The table lists lattice parameter a, band gap and minimum optical phonon frequency for 6 crystals of space group Pnnm, calculated with PBE in CP2K 2026.2.

| crystal | a (Å) | band gap (eV) | min. optical phonon at Γ (cm⁻¹) |
|---|---|---|---|
| IrTe2 | 5.60 | 0.00 | 74.11 |
| RuTe2 | 5.42 | 0.28 | 100.66 |
| FeP2 | 4.96 | 0.43 | 209.85 |
| RuP2 | 5.14 | 0.52 | 189.35 |
| RuSe2 | 4.95 | 0.61 | 123.04 |
| RuS2 | 4.59 | 0.65 | 157.18 |

- On the whole, the band gap is smaller for crystals whose lattice parameter a is larger.
- An exception: RuP2 has a larger lattice parameter a than FeP2 (5.14 Å against 4.96 Å), yet its band gap is larger (0.52 eV against 0.43 eV).
- Going down the group in RuS2 4.59 Å, RuSe2 4.95 Å, RuTe2 5.42 Å, each substitution increases the lattice parameter a.

PBE tends to give band gaps below the measured values.